# Computed formation energy, density of states near the Fermi level, density and volume per atom for crystals that contain scandium

For 8 crystals that contain scandium, the table gives the formation energy, density of states near the Fermi level, density and volume per atom, all calculated in VASP at the PBEsol level.

```
crystal	structure	formation energy (eV/atom)	DOS within 0.2 eV of the Fermi level (states/eV per atom)	density (g/cm³)	volume per atom (Å³)
La2ScVO6	P4/mmm	-3.21	0.288	6.3	12.3
ScTaNb2Mn2	Imm2	-0.02	0.731	9.1	15.9
ScTiInC	P-6m2	-0.65	0.622	5.6	16.2
ScGaP	P-62m	-0.70	0.388	4.8	16.6
ScZrPd4	F-43m	-0.61	0.837	9.3	16.8
ScNbGa4	F222	-0.27	0.713	6.8	16.9
LuSc3N	Pm-3m	-0.63	1.563	5.7	18.9
LuScGaAu	F-43m	-0.70	0.671	10.1	19.9
```

On the whole, a higher formation energy goes along with a higher density of states near the Fermi level in this table. ScTaNb2Mn2 doesn't follow this tendency: its formation energy is higher than that of LuSc3N (-0.02 eV/atom against -0.63 eV/atom), yet its density of states near the Fermi level is lower (0.731 states/eV per atom against 1.563 states/eV per atom). The highest density of states near the Fermi level in the table belongs to LuSc3N, at 1.563 states/eV per atom, and the lowest density of states near the Fermi level belongs to La2ScVO6, at 0.288 states/eV per atom.